The following table gives the mean nearest-neighbour distance and work function of 19 films with (100) faces, as calculated in Quantum ESPRESSO with LDA.

```json
[
  {"crystal": "YSc5N6(100)", "crystal structure": "C2/m", "film": "4.8 Å", "mean nearest-neighbour distance (Å)": 2.066, "work function (eV)": 3.525},
  {"crystal": "Y2Sc2InN5(100)", "crystal structure": "C2/m", "film": "18.8 Å", "mean nearest-neighbour distance (Å)": 2.197, "work function (eV)": 3.358},
  {"crystal": "Al2Cu(100)", "crystal structure": "I4/mcm", "film": "8.9 Å", "mean nearest-neighbour distance (Å)": 2.439, "work function (eV)": 4.362},
  {"crystal": "IrSbS(100)", "crystal structure": "Pmn2_1", "film": "9.6 Å", "mean nearest-neighbour distance (Å)": 2.359, "work function (eV)": 5.295},
  {"crystal": "WMoN2(100)", "crystal structure": "Pnnm", "film": "9.8 Å", "mean nearest-neighbour distance (Å)": 2.098, "work function (eV)": 4.813},
  {"crystal": "WO2(100)", "crystal structure": "rutile", "film": "12.3 Å", "mean nearest-neighbour distance (Å)": 1.930, "work function (eV)": 6.207},
  {"crystal": "CaZnBeGe2(100)", "crystal structure": "P4/nmm", "film": "8.1 Å", "mean nearest-neighbour distance (Å)": 2.468, "work function (eV)": 4.206},
  {"crystal": "YAg2(100)", "crystal structure": "I4/mmm", "film": "7.3 Å", "mean nearest-neighbour distance (Å)": 2.857, "work function (eV)": 3.644},
  {"crystal": "TiNiGe(100)", "crystal structure": "Pnma", "film": "6.1 Å", "mean nearest-neighbour distance (Å)": 2.323, "work function (eV)": 3.238},
  {"crystal": "CoHgPd2O4(100)", "crystal structure": "C2/m", "film": "17.7 Å", "mean nearest-neighbour distance (Å)": 1.934, "work function (eV)": 4.500},
  {"crystal": "P3N5(100)", "crystal structure": "Imm2", "film": "3.9 Å", "mean nearest-neighbour distance (Å)": 1.576, "work function (eV)": 5.336},
  {"crystal": "Sc3AlIn2N6(100)", "crystal structure": "C2/m", "film": "4.7 Å", "mean nearest-neighbour distance (Å)": 2.071, "work function (eV)": 4.166},
  {"crystal": "Au(100)", "crystal structure": "I4/mmm", "film": "11.9 Å", "mean nearest-neighbour distance (Å)": 2.780, "work function (eV)": 5.291},
  {"crystal": "TaAs(100)", "crystal structure": "I4_1md", "film": "6.8 Å", "mean nearest-neighbour distance (Å)": 2.535, "work function (eV)": 5.031},
  {"crystal": "WP(100)", "crystal structure": "Pnma", "film": "11.4 Å", "mean nearest-neighbour distance (Å)": 2.431, "work function (eV)": 5.155},
  {"crystal": "Pb5SeS4(100)", "crystal structure": "I4/mmm", "film": "6.3 Å", "mean nearest-neighbour distance (Å)": 2.769, "work function (eV)": 4.571},
  {"crystal": "Ni3Mo(100)", "crystal structure": "Pmmn", "film": "8.3 Å", "mean nearest-neighbour distance (Å)": 2.435, "work function (eV)": 5.339},
  {"crystal": "V5Se2O8(100)", "crystal structure": "–", "film": "11 Å, Se at the surface", "mean nearest-neighbour distance (Å)": 1.900, "work function (eV)": 5.087},
  {"crystal": "CaZrAl2Pb2(100)", "crystal structure": "I4mm", "film": "8.5 Å", "mean nearest-neighbour distance (Å)": 2.903, "work function (eV)": 3.767}
]
```

Of the crystals in the table, WO2(100) has the largest work function, at 6.207 eV, and TiNiGe(100) has the smallest, at 3.238 eV. No consistent pattern links the mean nearest-neighbour distance to the work function here. Two crystals with nearly equal mean nearest-neighbour distance are IrSbS(100) (2.359 Å) and TiNiGe(100) (2.323 Å). Their work function still differs clearly: 5.295 eV for IrSbS(100), 3.238 eV for TiNiGe(100).